Data set on scandium-doped crystals, with substitution energy and distance to the site's neighbours

The table lists substitution energy and distance to the site's neighbours for 11 scandium-doped crystals, all calculated with MACE-MPA-0 in MACE.

| crystal | crystal structure | defect | substitution energy (eV) | mean distance to neighbours (Å) |
|---|---|---|---|---|
| Zr3VC4 | Pm-3m | Sc-doped, cell of 32 atoms | -1.53 | 2.426 |
| Sr2ZnN2 | I4/mmm | Sc-doped, cell of 25 atoms | -1.08 | 2.337 |
| InSb | zinc blende | Sc-doped, cell of 32 atoms | -0.35 | 2.829 |
| Ti | hcp | Sc-doped, cell of 36 atoms | 0.23 | 2.939 |
| TiAl6W | P4/mmm | Sc-doped, cell of 32 atoms | 0.36 | 2.814 |
| WSi2 | I4/mmm | Sc-doped, cell of 27 atoms | 0.69 | 2.664 |
| TiSi2 | Fddd | Sc-doped, cell of 36 atoms | 0.77 | 2.735 |
| BaH2 | Pnma | Sc-doped, cell of 24 atoms | 0.81 | 2.404 |
| YB6 | Pm-3m | Sc-doped, cell of 28 atoms | 0.99 | 3.077 |
| Hf4TiC5 | R-3m | Sc-doped, cell of 30 atoms | 1.14 | 2.338 |
| AlNi | CsCl type | Sc-doped, cell of 32 atoms | 2.10 | 2.680 |

Sorting by substitution energy gave no clear order in distance to the site's neighbours. In distance to the site's neighbours, the table spanned 2.337 Å (Sc-doped Sr2ZnN2) to 3.077 Å (Sc-doped YB6).